Single layers compared by electron affinity, ionisation energy and minimum direct gap

This table covers 10 single layers. Its columns hold the electron affinity, ionisation energy and minimum direct gap, which we obtain from HSE06@PBE calculations in GPAW. r2SCAN supplies the relaxed structures on which these calculations rest.

```
crystal	electron affinity (eV)	ionisation energy (eV)	minimum direct gap (eV)
HgCl2	4.83	8.645	3.8
Sb2Se3	4.13	5.414	1.5
ZrCl2	3.55	4.697	1.2
GeBiSbSe4	4.62	5.666	1.2
Zn3SiPb2Cl18	5.98	8.746	2.8
BiSbTe3	4.21	5.407	1.4
BiSbS3	4.87	6.293	2.0
ZrI2	3.35	4.202	0.9
GeBiSbS4	4.85	5.910	1.2
CdF2	4.47	10.344	5.9
```

Of all entries, Zn3SiPb2Cl18 shows the largest electron affinity (5.98 eV), while ZrI2 shows the smallest electron affinity (3.35 eV). Where the electron affinity is larger, the ionisation energy tends to be higher too. Compare BiSbS3 and CdF2. The electron affinity of BiSbS3 is larger, 4.87 eV against 4.47 eV, but its ionisation energy is lower: 6.293 eV against 10.344 eV. Compare HgCl2 and GeBiSbS4. Their electron affinity nearly matches (4.83 eV, 4.85 eV), while the ionisation energy clearly differs (8.645 eV, 5.910 eV).